Calculations with PBEsol, carried out in VASP 6.6.1, provide the lattice parameter a and band gap of the 10 crystals of space group P31m that contain selenium listed in the table below. The column for the mean atomic mass is derived from the formula of each crystal rather than from the calculations.

```
crystal         mean atomic mass (u)  a (Å)  band gap (eV)
Hg6Te3SeS2                     144.1   7.64          0.000
CdHg5Se6                       132.4   7.51          0.000
Pb3SeS2                        127.4   8.67          1.130
Hg3SeS2                        124.1   7.31          0.000
Zn3CdHg2Te3Se3                 110.8   7.40          0.000
Cd3Hg3TeSe2S3                  110.1   7.42          0.000
Cd6TeSe3S2                      91.9   7.43          0.721
Mg3Hg3Se5S                      91.8   7.38          0.346
ZnBe3Cd2Te3Se3                  78.1   7.04          1.291
Zn6SeS5                         52.6   6.61          1.970
```

Crystals with a larger band gap tend to have a lower mean atomic mass, although the relation is not strict. Compared with Cd3Hg3TeSe2S3, Pb3SeS2 has the larger band gap (1.130 eV against 0.000 eV) and nevertheless the higher mean atomic mass (127.4 u against 110.1 u), contrary to the tendency. The 6 crystals that contain mercury have a mean band gap of 0.058 eV, against 1.278 eV for the remaining crystals. Calculations of this kind do not establish whether all of these crystals can be synthesised, and some of them exist only on paper.